Table of densities of states near the Fermi level for crystals that contain oxygen

The table lists densities of states near the Fermi level for 19 crystals that contain oxygen, calculated with r2SCAN+rVV10 in VASP. Geometries come from a prior relaxation with PBE. The mean atomic mass column comes from the formula alone.

```
crystal    structure  mean atomic mass (u)  DOS within 0.2 eV of the Fermi level (states/eV per atom)
SrNbO3          Imma                    46                                                       0.27
InBiTeO2        I4mm                    97                                                       0.19
NbO2        I4_1/amd                    42                                                       0.25
La2TiRuO6     P4/mmm                    52                                                       0.23
TiSnSO2       P4/mmm                    46                                                       0.07
TaWO4           Cmmm                    71                                                       0.44
LaTiSO2       P4/mmm                    50                                                       0.37
InBiSeO2        I4mm                    87                                                       0.12
MgZnHg2O4       Pmmm                    69                                                       0.13
Ca2TiRuO6     P4/mmm                    33                                                       0.12
Sn4O5           I4/m                    62                                                       0.40
VWO4            Cmmm                    50                                                       0.29
Ba2TiNbO6     P4/mmm                    51                                                       0.22
Sr2TiRuO6     P4/mmm                    42                                                       0.13
MgFeO3           R-3                    26                                                       0.59
GePbS2O2        Cmmm                    63                                                       0.50
Ti4O5           I4/m                    30                                                       0.43
Ba2TiRuO6     P4/mmm                    52                                                       0.14
Sr2TiNbO6     P4/mmm                    41                                                       0.20
```

The density of states near the Fermi level does not follow the mean atomic mass in any clear way here.

The calculations leave open whether every crystal here can be made. Some exist only on paper.